This entry covers 12 point defects in crystals that contain oxygen. Their maximum gap near the Fermi level, change in volume per atom and distance to the site's neighbours were calculated with PBEsol, using VASP.

| crystal | crystal structure | defect | max. gap near the Fermi level (eV) | change in volume (%) | mean distance to neighbours (Å) |
|---|---|---|---|---|---|
| BaTiO3 | Amm2 | K-doped, cell of 30 atoms | 2.13 | −0.78 | 2.8434 |
| LuVO4 | I4_1/a | 12.5% Se | 1.12 | 14.60 | 2.2666 |
| Mg4ZnO5 | C2/m | 10% F | 2.65 | 4.13 | 2.2510 |
| AlBiO3 | R3c | 25% Hf | 2.94 | −1.69 | 2.1336 |
| LiInO2 | I4_1/amd | 10% Mg | 1.72 | 0.77 | 2.0991 |
| Mg2TiSiO6 | R3 | Nb-doped, cell of 40 atoms | 3.44 | 1.36 | 2.0126 |
| MgZn5O6 | P3m1 | Cu-doped, cell of 36 atoms | 0.22 | −0.17 | 1.9791 |
| Si2N2O | Cmc2_1 | 25% Ga | 4.43 | 6.58 | 1.8794 |
| Mg2GeO4 | spinel | Ga-doped, cell of 56 atoms | 3.20 | 0.53 | 1.8718 |
| SiO2 | rutile | 25% H | 2.28 | 8.50 | 1.8631 |
| K2V2MnO7 | P-42_1m | Ti-doped, cell of 24 atoms | 0.50 | 0.88 | 1.8217 |
| LaAuO2 | R-3m | 25% Ni | 0.64 | −1.74 | 1.7849 |

Of all entries, K-doped BaTiO3 shows the largest distance to the site's neighbours (2.8434 Å). The smallest distance to the site's neighbours belongs to LaAuO2 with 25% Ni (1.7849 Å). Knowing the maximum gap near the Fermi level of a crystal in this table says little about its distance to the site's neighbours.